**Change in volume per atom and maximum gap near the Fermi level of lead-doped crystals that contain oxygen**

The values of change in volume per atom and maximum gap near the Fermi level below were calculated, not measured. They cover 11 lead-doped crystals that contain oxygen and were obtained with PBEsol in VASP 6.6.1.

| crystal | crystal structure | defect | change in volume (%) | max. gap near the Fermi level (eV) |
|---|---|---|---|---|
| RbSn2P3O12 | R-3 | Pb-doped, cell of 36 atoms | 1.122 | 2.502 |
| SrZrO3 | Pnma | Pb-doped, cell of 40 atoms | 0.198 | 3.435 |
| Sc2FeBiO6 | R3 | Pb-doped, cell of 40 atoms | 3.090 | 1.007 |
| AlGaIn2O6 | R3 | Pb-doped, cell of 40 atoms | 1.462 | 1.091 |
| ZnGa4CdO8 | F-43m | Pb-doped, cell of 28 atoms | 4.677 | 1.010 |
| Ba2SiO4 | Pnma | Pb-doped, cell of 28 atoms | 0.421 | 3.967 |
| GaInCu2O4 | P-3m1 | Pb-doped, cell of 32 atoms | 2.334 | 0.212 |
| NaLiNb2O6 | R3 | Pb-doped, cell of 40 atoms | 4.337 | 2.031 |
| Ba2ZrTiO6 | Fm-3m | Pb-doped, cell of 40 atoms | -0.403 | 2.389 |
| Sr2HfSnO6 | I4/m | Pb-doped, cell of 40 atoms | 1.243 | 2.946 |
| Ag2CO3 | P2_1/m | Pb-doped, cell of 36 atoms | 2.588 | 0.658 |

Crystals with a larger change in volume per atom mostly have a smaller maximum gap near the Fermi level. Pb-doped ZnGa4CdO8 and Pb-doped GaInCu2O4 go against the tendency. The change in volume per atom is larger for Pb-doped ZnGa4CdO8, at 4.677 % against 2.334 %. Its maximum gap near the Fermi level is still larger, at 1.010 eV against 0.212 eV. Pb-doped ZnGa4CdO8 has the largest change in volume per atom in the table, at 4.677 %. Pb-doped Ba2ZrTiO6 has the smallest, at -0.403 %.